**Crystals that contain niobium: calculated volume per atom, density and formation energy**

For 11 crystals that contain niobium we collect here the volume per atom, density and formation energy, obtained from calculations with PBEsol in VASP. The mean atomic mass is included for reference. It comes from the formula, not from the calculations. Not every crystal considered here need be one that can be made. Some exist only on paper, and calculations of this kind cannot settle the question.

```
crystal	structure	mean atomic mass (u)	volume per atom (Å³)	density (g/cm³)	formation energy (eV/atom)
NbIrSi	Pnma	104.4	14.6	11.8	-0.92
Ta3Nb2VN6	P321	72.0	11.0	10.9	-1.34
NbRu2Mo	P4mm	97.7	15.2	10.7	0.07
NbBi2Te3	P-3m1	148.9	28.2	8.8	0.18
TiNbW2O8	P2/m	53.0	11.0	8.0	-2.41
TiNbW2O8	Pmmm	53.0	11.1	8.0	-2.38
Zr2HfNbSi4	Pmmm	70.8	16.9	7.0	-0.55
ZrHfTiNbO8	Pmmm	44.9	11.8	6.3	-3.18
HfTiNb2O8	Cm	45.0	12.4	6.0	-3.01
Ti5NbAl2C4	P3m1	36.2	12.5	4.8	-0.81
Ti3NbSi8	Pmm2	38.4	14.1	4.5	-0.63
```

There is a general tendency for the density to be higher where the mean atomic mass is higher. Compare NbBi2Te3 with Ta3Nb2VN6. Although NbBi2Te3 has the higher mean atomic mass (148.9 u versus 72.0 u), its density of 8.8 g/cm³ is lower than that of Ta3Nb2VN6, which is 10.9 g/cm³. The volume per atom explains the result. It is 28.2 Å³ for NbBi2Te3 and 11.0 Å³ for Ta3Nb2VN6, and this difference more than makes up for the heavier atoms of NbBi2Te3, so NbBi2Te3 has the lower density. Averaged over the 6 crystals that contain titanium, the density is 6.3 g/cm³, compared with 9.8 g/cm³ for the remaining ones.